**Calculated band gaps of crystals of space group P6_3/mmc**

We calculated the band gaps of 9 crystals of space group P6_3/mmc with HSE03, using the unnamed plane-wave code, and collect the results here. The crystal structures were relaxed beforehand with PBEsol. Note that the mean atomic mass comes from the formula alone, not from the calculations.

| crystal | mean atomic mass (u) | band gap (eV) |
|---|---|---|
| Li3P | 13 | 1.16 |
| ScN | 29 | 1.26 |
| SrSnO3 | 51 | 3.46 |
| BaTiS3 | 56 | 0.16 |
| BaVS3 | 57 | 0.00 |
| BaZrS3 | 65 | 0.26 |
| CeNiAs | 91 | 0.00 |
| CePdAs | 107 | 0.00 |
| SrSnTe3 | 118 | 0.00 |

Crystals with a larger band gap mostly have a lower mean atomic mass, though the trend is not strict. Compare SrSnO3 and Li3P. The band gap is larger for SrSnO3 (3.46 eV against 1.16 eV), but the mean atomic mass of SrSnO3 is higher (51 u against 13 u), contrary to the trend.